The values of band gaps in this table are calculated, not measured. They come from HSE03 runs in VASP for 7 crystals that contain lead. Before these calculations, each structure had been relaxed with PBE. The mean atomic mass is not a calculated result. It follows from the formula.

| crystal | structure | mean atomic mass (u) | band gap (eV) |
|---|---|---|---|
| Pb2SeS | R-3m | 131.4 | 0.81 |
| Pb4Te2SeS | P2/m | 149.4 | 0.92 |
| PbTe | rock salt | 167.4 | 1.08 |
| CsPbBrCl2 | P4/mmm | 98.2 | 2.37 |
| CsPbCl3 | cubic perovskite | 89.3 | 2.74 |
| Ti2SnPb3O9 | Pmm2 | 65.3 | 2.86 |
| SrTi2PbO6 | Fm-3m | 48.7 | 2.99 |

Sorting by mean atomic mass roughly sorts by band gap in the opposite direction. The match is not exact. PbTe has a higher mean atomic mass than Pb2SeS, at 167.4 u against 131.4 u. Yet its band gap is larger, at 1.08 eV against 0.81 eV. The band gap is largest for SrTi2PbO6, with 2.99 eV. It is smallest for Pb2SeS, with 0.81 eV.